Every value in the table below is a calculated one: UPET was used with PET-OMat-S to obtain the elastic constant C33, transverse speed of sound and shear modulus of 9 crystals that contain oxygen.

```
crystal,C33 (GPa),transverse speed of sound (km/s),shear modulus (GPa)
FeSbO3 (R3m),118.47,2.021,22.2
LiPbBO4 (I-4),86.92,2.451,33.8
NaFeSb2O6 (R3),29.60,2.658,35.2
LaFe2BiO6 (R3),155.76,2.932,62.4
CsAlC2O6 (R-3),66.25,2.952,29.9
ZrHf2WO8 (P-4m2),302.23,3.187,96.4
CdCo2Sb2P6O24 (R-3),157.24,3.382,43.6
HfVO4 (P-42_1m),380.39,3.798,102.0
NbO2 (rutile),332.71,4.091,94.2
```

As a rule, though not without exceptions, the crystals whose elastic constant C33 is higher also have a higher shear modulus. Look at FeSbO3 and NaFeSb2O6 to see that the rule is not strict: FeSbO3 has a higher elastic constant C33 (118.47 GPa against 29.60 GPa), but a lower shear modulus (22.2 GPa against 35.2 GPa). It helps to split the table in two. Of the crystals, 3 contain iron, and their mean elastic constant C33 is 101.28 GPa, whereas the other crystals have a mean of 220.96 GPa. The elastic constant C33 ranges from 29.60 GPa for NaFeSb2O6 up to 380.39 GPa for HfVO4.